## Crystals of space group Pnnm: calculated density, lattice parameter c and minimum optical phonon frequency

Here we compare 10 crystals of space group Pnnm in terms of their density, lattice parameter c and minimum optical phonon frequency. The values were computed with WC, using SIESTA.

| crystal | density (g/cm³) | c (Å) | min. optical phonon at Γ (cm⁻¹) |
|---|---|---|---|
| FeTe2 | 8.2 | 3.859 | 120.8 |
| CuPdSn2 | 8.7 | 4.138 | 45.4 |
| NiCuSn2 | 8.5 | 4.011 | 51.9 |
| InSe | 6.2 | 4.159 | 33.7 |
| FeSe2 | 7.2 | 3.546 | 147.0 |
| CoCuSn2 | 8.6 | 3.936 | 68.4 |
| CuAgSn2 | 8.2 | 4.317 | 18.4 |
| RuAs2 | 8.2 | 2.987 | 126.9 |
| InS | 5.3 | 3.985 | 37.6 |
| InTe | 6.8 | 4.403 | 22.9 |

The minimum optical phonon frequency spans a range from 18.4 cm⁻¹ for CuAgSn2 to 147.0 cm⁻¹ for FeSe2. The lattice parameter c and the minimum optical phonon frequency broadly run against each other: where the lattice parameter c is larger, the minimum optical phonon frequency is usually lower. A counterexample is provided by CuPdSn2 and InS. With a lattice parameter c of 4.138 Å, CuPdSn2 lies above InS at 3.985 Å, but its minimum optical phonon frequency, at 45.4 cm⁻¹, is higher than the 37.6 cm⁻¹ found for InS. Averaged over the 3 crystals that contain indium, the minimum optical phonon frequency is 31.4 cm⁻¹, compared with 82.7 cm⁻¹ for the remaining ones. A clear group trend appears in InS 37.6 cm⁻¹, InSe 33.7 cm⁻¹, InTe 22.9 cm⁻¹, where the minimum optical phonon frequency decreases step by step as one element moves down its group.